I ran LDA calculations in CP2K for 17 crystals that contain iodine, and the table gives the resulting elastic constant C33, band gap and elastic constant C12. With LDA, calculated band gaps tend to come out smaller than the measured values.

| crystal | structure | C33 (GPa) | band gap (eV) | C12 (GPa) |
|---|---|---|---|---|
| GeBi2I2 | R-3m | 38 | 0.00 | 20 |
| VI2 | CdI2 type | 24 | 0.70 | 20 |
| YBiI6 | R3 | 22 | 2.61 | 9 |
| CuI2 | P4/mmm | 12 | 0.00 | 39 |
| NaInI4 | P3m1 | 33 | 0.00 | 24 |
| CdPbI4 | P3m1 | 23 | 1.73 | 15 |
| ZnI2 | P4_2/nmc | 20 | 2.22 | 4 |
| BiI3 | P-31m | 19 | 1.97 | 9 |
| AsTeI | P3m1 | 33 | 0.97 | 20 |
| AgSbI4 | P3m1 | 58 | 0.00 | 29 |
| SbI3 | P-31m | 20 | 1.61 | 10 |
| BiIO | P4/nmm | 31 | 1.40 | 46 |
| AsI3 | P-31m | 20 | 1.75 | 10 |
| CuI2 | P4_2/nmc | 24 | 0.00 | 19 |
| ScI3 | P-31m | 24 | 1.81 | 10 |
| LaSc2S4I | P4/mmm | 77 | 0.43 | 63 |
| PTeI | P3m1 | 36 | 0.80 | 22 |

The elastic constant C12 and the band gap tended to move in opposite directions: where the elastic constant C12 was higher, the band gap was mostly smaller. This did not hold for BiIO compared with CuI2 (P4_2/nmc). With a higher elastic constant C12 of 46 GPa against 19 GPa, BiIO still had a larger band gap, 1.40 eV against 0.00 eV. In terms of elastic constant C12, LaSc2S4I was at the top with 63 GPa and ZnI2 at the bottom with 4 GPa.